Here we collect calculated Young's modulus and c-axis phonon-limited electron mobility at 300 K for 11 crystals that contain aluminium. The calculations used r2SCAN and were run in VASP. Mobilities combine HSE06 bands (VASP) with GGA electron–phonon couplings (Quantum ESPRESSO).

| crystal | structure | Young's modulus (GPa) | c-axis phonon-limited electron mobility at 300 K (cm²/(V s)) |
|---|---|---|---|
| AlGa2Sb3 | P3m1 | 82.9 | 18053 |
| AlGa2Sb3 | I-4m2 | 84.0 | 12121 |
| Al2InAs3 | P3m1 | 97.6 | 3401 |
| Al2GaSb3 | I-4m2 | 82.9 | 3177 |
| AlIn2AsP2 | I-4m2 | 94.0 | 2141 |
| AlCdAsSe | R3m | 74.1 | 1335 |
| Al3AsP2 | I-4m2 | 125.3 | 528 |
| Al3As2P | I-4m2 | 119.1 | 511 |
| Al2GaP3 | P3m1 | 134.8 | 442 |
| Al3SbAs2 | I-4m2 | 100.7 | 259 |
| AlAgO2 | R-3m | 170.0 | 186 |

The c-axis phonon-limited electron mobility at 300 K and the Young's modulus tend to move in opposite directions here: a higher c-axis phonon-limited electron mobility at 300 K usually comes with a lower Young's modulus. AlGa2Sb3 (I-4m2) and AlCdAsSe go against this trend. AlGa2Sb3 (I-4m2) has the higher c-axis phonon-limited electron mobility at 300 K of the two (12121 cm²/(V s) against 1335 cm²/(V s)), yet its Young's modulus (84.0 GPa) is higher than that of AlCdAsSe (74.1 GPa). Of all the crystals listed, AlGa2Sb3 (P3m1) has the highest c-axis phonon-limited electron mobility at 300 K, at 18053 cm²/(V s). The lowest value belongs to AlAgO2, at 186 cm²/(V s).